# Computed density and formation energy for crystals of space group R3m

This table lists the density and formation energy of 11 crystals of space group R3m, calculated with r2SCAN in the unnamed plane-wave code.

```
crystal    density (g/cm³)  formation energy (eV/atom)
In8As4P3N            5.370                      -0.262
Si3C                 2.717                       0.276
AlGa4As4N            5.105                      -0.369
ZnO                  5.723                      -1.631
Li2In2Ag             6.135                      -0.283
Si3GeO8              2.217                      -2.642
AlGa3Sb3P            4.931                      -0.273
Co3Ni3Ru             9.550                       0.101
Sr2HgPt              6.516                      -0.588
CdO                  6.546                      -1.173
BaTi2PbO6            6.966                      -2.973
```

The density ranges from 2.217 g/cm³ for Si3GeO8 up to 9.550 g/cm³ for Co3Ni3Ru. Sorting by density doesn't bring the formation energy into any clear order here.